**Films that contain niobium, calculated minimum direct gap, ionisation energy and electron affinity**

This record gives calculated minimum direct gap, ionisation energy and electron affinity for 9 films that contain niobium. The calculations were run in CP2K with PBEsol. All calculations used structures previously relaxed at the r2SCAN level.

| crystal | crystal structure | film | minimum direct gap (eV) | ionisation energy (eV) | electron affinity (eV) |
|---|---|---|---|---|---|
| NbSi3C4(11-20) | R3m | 6.3 Å | 0.3 | 4.6 | 4.31 |
| NbVO5(010) | Cm | 9.3 Å | 1.7 | 6.8 | 5.26 |
| TaNbO5(010) | P2_1/m | 5.7 Å | 2.4 | 6.2 | 4.01 |
| ScNbO4(001) | P2/c | 7.6 Å | 2.7 | 6.6 | 3.87 |
| Nb2O5(010) | Pmmn | 6.4 Å | 2.8 | 5.9 | 4.08 |
| MgTaNbO6(100) | P-42_1m | 7.1 Å | 2.8 | 8.0 | 5.23 |
| LiNbO3(11-20) | R3c | 10.3 Å | 3.2 | 7.1 | 3.94 |
| YNbO4(001) | P2/c | 10.5 Å | 3.6 | 7.3 | 3.84 |
| NbAlO4(001) | C2/m | 6.2 Å | 3.6 | 6.9 | 3.26 |

The upper end of the electron affinity range was 5.26 eV, for NbVO5(010). The lower end was 3.26 eV, for NbAlO4(001). A larger electron affinity mostly went together with a smaller minimum direct gap. The trend did not hold for MgTaNbO6(100) compared with TaNbO5(010). Although MgTaNbO6(100) had the larger electron affinity (5.23 eV versus 4.01 eV), its minimum direct gap (2.8 eV) was larger than that of TaNbO5(010) (2.4 eV).